Maximum atomic spin moment and gap between filled and empty levels of point defects in crystals that contain oxygen

Below are the maximum atomic spin moment and gap between filled and empty levels of 8 point defects in crystals that contain oxygen. They were calculated with HISS. The program was the unnamed code. All structures had already been relaxed with HSE06. This is a different method from the one used for the values.

```
crystal      crystal structure                                       defect  max. spin moment of an atom (μB)  gap between filled and empty levels (eV)
BiFeO3                     R3c                   Rh-doped, cell of 40 atoms                               4.2                                     3.913
Y2Si2O7                 P2_1/m                   Fe-doped, cell of 44 atoms                               3.2                                     3.305
ZrO2                    P2_1/c                   Mn-doped, cell of 24 atoms                               2.8                                     3.950
CaAl2O4                 P2_1/m                   Ti-doped, cell of 56 atoms                               0.7                                     4.319
AuPO4                     C2/c                   Sn-doped, cell of 36 atoms                               0.6                                     3.254
Si2N2O                  Cmc2_1  middle pair of Nb dopants, cell of 40 atoms                               0.5                                     2.964
NbAlO4                    C2/m                   Sn-doped, cell of 36 atoms                               0.5                                     2.170
BaSc2Se4O12                P-1                   Ga-doped, cell of 38 atoms                               0.2                                     1.659
```

The gap between filled and empty levels ranges from 1.659 eV for Ga-doped BaSc2Se4O12 to 4.319 eV for Ti-doped CaAl2O4. As a rule, a larger maximum atomic spin moment goes with a larger gap between filled and empty levels in this table. Compare Rh-doped BiFeO3 with Ti-doped CaAl2O4. The maximum atomic spin moment is larger for Rh-doped BiFeO3 (4.2 μB against 0.7 μB). The gap between filled and empty levels is smaller for Rh-doped BiFeO3 (3.913 eV against 4.319 eV). This runs against the tendency.